The table lists the density and volume per atom of 14 crystals that contain mercury, which we calculate with PBE in the unnamed code. Unlike the other columns, the mean atomic mass results from the formula alone.

| crystal | structure | mean atomic mass (u) | density (g/cm³) | volume per atom (Å³) |
|---|---|---|---|---|
| Cd2HgTe3 | P3m1 | 134.70 | 6.1 | 36.4 |
| TaHg | P-3m1 | 190.77 | 15.1 | 20.9 |
| Cd3HgSe4 | I-42m | 106.71 | 5.9 | 30.0 |
| HgH3 | Cu3Au type | 50.90 | 9.4 | 9.0 |
| HgTe | NiAs type | 164.09 | 9.2 | 29.5 |
| CdHg3Se4 | P-4m2 | 128.76 | 7.0 | 30.4 |
| MnHg3 | Cu3Au type | 164.18 | 12.6 | 21.6 |
| HgS2 | I4/mmm | 88.24 | 6.2 | 23.7 |
| YHgTe2 | P6/mmm | 136.17 | 4.7 | 48.5 |
| Cu3Hg | Fm-3m | 97.81 | 11.3 | 14.4 |
| Na4Hg | P-6m2 | 58.51 | 1.5 | 65.7 |
| HgTe | P4/mmm | 164.09 | 9.9 | 27.5 |
| Rb2Hg | P4/mmm | 123.84 | 3.4 | 60.9 |
| CsHgS | P4/mmm | 121.85 | 4.2 | 47.6 |

The table shows a tendency for the density to decrease as the volume per atom increases. A case that does not fit is the comparison of MnHg3 (volume per atom 21.6 Å³, density 12.6 g/cm³) with HgH3 (volume per atom 9.0 Å³, density 9.4 g/cm³), where the larger volume per atom is accompanied by a higher density. The higher density of MnHg3 compared with HgH3 comes from heavier atoms. Its mean atomic mass is 164.18 u, that of HgH3 is 50.90 u, and this difference more than offsets the larger volume per atom of MnHg3, given that density is mass over volume per atom. The volume per atom is largest for Na4Hg, at 65.7 Å³, and smallest for HgH3, at 9.0 Å³.